The formation energy and band gap of the 13 crystals that contain gallium in the following table are calculated values, obtained with PBE as implemented in Quantum ESPRESSO. The column of mean atomic masses is taken from the formulas and does not come from the calculations.

| crystal | formation energy (eV/atom) | band gap (eV) | mean atomic mass (u) |
|---|---|---|---|
| Ga3InBiSb2P (Cm) | −0.101 | 0.000 | 100.9 |
| Al3GaSb4 (R3m) | −0.170 | 0.467 | 79.7 |
| Al2GaBSb4 (Pm) | 0.078 | 0.000 | 77.7 |
| Ga4As3P (R3m) | −0.362 | 0.401 | 66.8 |
| Ga2In3P5 (Imm2) | −0.299 | 0.681 | 63.9 |
| LuYGaN3 (Imm2) | −1.109 | 1.182 | 62.6 |
| Ga2In3AsN6 (P3m1) | 0.114 | 0.000 | 53.6 |
| La2ScGaO6 (P4/mmm) | −2.948 | 2.946 | 48.8 |
| AlGa4P5 (Cm) | −0.470 | 1.663 | 46.1 |
| Mg2Ga3InO8 (R-3m) | −2.029 | 2.553 | 35.8 |
| AlGaPN (R3m) | −0.380 | 0.000 | 35.4 |
| Zn6Al3GaO12 (Pm) | −1.916 | 1.476 | 33.4 |
| AlGa2BN4 (Pm) | −0.660 | 2.759 | 29.2 |

A mean band gap of 2.325 eV is found for the 3 crystals that contain oxygen, against 0.715 eV for all other entries. In general, a larger band gap goes along with a lower formation energy in this set. Al3GaSb4 and AlGaPN go against this: Al3GaSb4 has the larger band gap of the two (0.467 eV against 0.000 eV), yet its formation energy is higher (−0.170 eV/atom against −0.380 eV/atom).